This data set contains 7 crystals that contain oxygen. For each, the unnamed code with HSE12 provides the calculated mean nearest-neighbour distance, density and band gap.

| crystal | structure | mean nearest-neighbour distance (Å) | density (g/cm³) | band gap (eV) |
|---|---|---|---|---|
| WSi3O8 | Immm | 1.788 | 6.39 | 1.9 |
| W18O49 | P2/m | 1.867 | 7.81 | 0.0 |
| TeO3 | R-3c | 1.896 | 6.38 | 3.6 |
| Ti3WO8 | Immm | 1.941 | 5.99 | 0.0 |
| Mg2VO3 | C2/m | 2.089 | 4.32 | 3.5 |
| Y2O3 | P-3m1 | 2.261 | 5.60 | 6.2 |
| CaO | rock salt | 2.395 | 3.39 | 5.8 |

In most cases, a crystal whose mean nearest-neighbour distance is larger has a lower density. W18O49 breaks the pattern relative to WSi3O8. Its mean nearest-neighbour distance is larger (1.867 Å against 1.788 Å), while its density is higher (7.81 g/cm³ against 6.39 g/cm³).